### Minimum direct gap, electron affinity, mean nearest-neighbour distance and ionisation energy of films that contain arsenic

The table lists 16 films that contain arsenic. For each crystal it gives the minimum direct gap, electron affinity, mean nearest-neighbour distance and ionisation energy. All values were calculated with r2SCAN+D3(BJ)-ATM in the unnamed code.

| crystal | crystal structure | film | minimum direct gap (eV) | electron affinity (eV) | mean nearest-neighbour distance (Å) | ionisation energy (eV) |
|---|---|---|---|---|---|---|
| AlGa3As2P2(010) | Cm | 3.9 Å | 2.3 | 3.6 | 2.32 | 5.729 |
| Al6As5P(10-10) | P31m | 18.1 Å | 2.0 | 3.7 | 2.41 | 5.629 |
| Ga2BSbAs2(11-20) | P3m1 | 3.9 Å | 1.8 | 3.8 | 2.23 | 5.333 |
| Ag3AsS4(100) | Pmn2_1 | 3.9 Å | 1.7 | 3.9 | 2.25 | 5.627 |
| AlGa2As3(100) | Imm2 | 10.0 Å | 1.6 | 4.2 | 2.43 | 5.314 |
| In4AsP3(11-20) | P3m1 | 6.3 Å | 1.5 | 4.1 | 2.54 | 5.619 |
| Ga2SbAs(11-20) | P3m1 | 8.4 Å | 1.5 | 3.8 | 2.47 | 5.152 |
| AlInSbAs(11-20) | P3m1 | 6.6 Å | 1.4 | 4.3 | 2.53 | 5.330 |
| Ga2InAs3(100) | Imm2 | 6.1 Å | 1.1 | 4.6 | 2.47 | 5.186 |
| Sr2ZnAsP(110) | Cmc2_1 | 16.3 Å | 1.0 | 1.7 | 2.65 | 2.728 |
| CdGeAs2(110) | I-42d | 12.6 Å | 1.0 | 4.4 | 2.46 | 5.227 |
| AlGaIn4As6(010) | Cm | 18.9 Å | 0.9 | 4.1 | 2.51 | 5.069 |
| BaCd2As2(10-11) | P-3m1 | 13.9 Å | 0.7 | 3.8 | 2.80 | 4.485 |
| In2AgAsSe2(100) | I-4m2 | 4.3 Å | 0.6 | 4.2 | 2.54 | 4.754 |
| La5As4P(010) | Immm | 6.1 Å | 0.3 | 3.4 | 2.96 | 3.715 |
| Al3InBAs5(11-20) | R3m | 5.9 Å | 0.3 | 4.5 | 2.31 | 4.837 |

The mean nearest-neighbour distance ranges from 2.23 Å to 2.96 Å. The low end is Ga2BSbAs2(11-20). The high end is La5As4P(010). The mean nearest-neighbour distance mostly falls as the ionisation energy grows. A few crystals may break this pattern. In4AsP3(11-20) and Al3InBAs5(11-20) go against this tendency. In4AsP3(11-20) has the higher ionisation energy, 5.619 eV against 4.837 eV. Yet its mean nearest-neighbour distance is larger, 2.54 Å against 2.31 Å.